Computed minimum direct gaps for a set of crystals that contain molybdenum

For 10 crystals that contain molybdenum, the minimum direct gaps were calculated with LDA, using GPAW. The results are gathered in the table below. Before these calculations, the structures had been relaxed with another method, PBE+D3(BJ). The mean atomic mass in the table is not a result of the calculations. It follows directly from the formula.

| crystal | structure | minimum direct gap (eV) | mean atomic mass (u) |
|---|---|---|---|
| Mo4SeS7 | P3m1 | 1.25 | 57.27 |
| Mo4SeS7 | Pm | 1.27 | 57.27 |
| WMoO4 | P-3m1 | 1.19 | 57.30 |
| TaReMo2S8 | Pmm2 | 1.37 | 67.96 |
| WMoS4 | C2/m | 1.55 | 68.01 |
| WMoS4 | P-3m1 | 1.52 | 68.01 |
| MoSeS | P-6m2 | 0.87 | 68.99 |
| WMoSeS3 | Pm | 1.50 | 75.82 |
| WMoSe4 | P-3m1 | 1.31 | 99.28 |
| MoTeSe | P-3m1 | 1.24 | 100.84 |

The minimum direct gap and the mean atomic mass seem to vary independently of each other in this table. Among the crystals, 5 contain tungsten. Their mean minimum direct gap is 1.41 eV, against 1.20 eV for the other crystals.